### Point defects in crystals that contain silicon: calculated maximum shift of a host atom, outward shift of the neighbours and defect formation energy

For this part of the work we calculated the maximum shift of a host atom, outward shift of the neighbours and defect formation energy of 7 point defects in crystals that contain silicon, using MACE-MPA-0 as implemented in MACE 0.3.16, and the results are collected in the table below.

```
crystal,crystal structure,defect,max. shift of a host atom (Å),mean outward shift of neighbours (Å),defect formation energy (eV)
Y2AlSi2,Immm,"Y-on-Al antisite, +1.5% biaxial strain in the (001) plane, cell of 35 atoms",0.10,0.094,1.057
Rh3Si2,P-3m1,"Rh vacancy (11-fold site), cell of 29 atoms",0.17,-0.045,1.010
Ti3CoNi4Si4,Pm,"Ni vacancy (site 3 of 4), cell of 23 atoms",0.22,-0.131,1.661
Si5Ge3,P3m1,"Ge vacancy (site 2 of 3), cell of 31 atoms",0.26,-0.202,2.819
SiGe4SnPb2,Amm2,"Pb-on-Si antisite, cell of 32 atoms",0.26,0.240,0.093
SiGe,Cm,"Ge vacancy (site 2 of 3), cell of 31 atoms",0.34,-0.286,2.239
TiSiC2,P3m1,"Si vacancy (site 3 of 4), cell of 47 atoms",0.50,-0.067,5.188
```

The table suggests that a higher defect formation energy goes, more often than not, with a smaller outward shift of the neighbours. Against this trend, the Si vacancy in TiSiC2 combines a higher defect formation energy than the Ge vacancy in SiGe (5.188 eV versus 2.239 eV) with an outward shift of the neighbours that is larger (-0.067 Å versus -0.286 Å). The outward shift of the neighbours ranges from -0.286 Å for the Ge vacancy in SiGe up to 0.240 Å for the Pb-on-Si antisite in SiGe4SnPb2. The defect energies are for neutral defects, taking the pure elements as the reservoir for the atoms that are added or removed.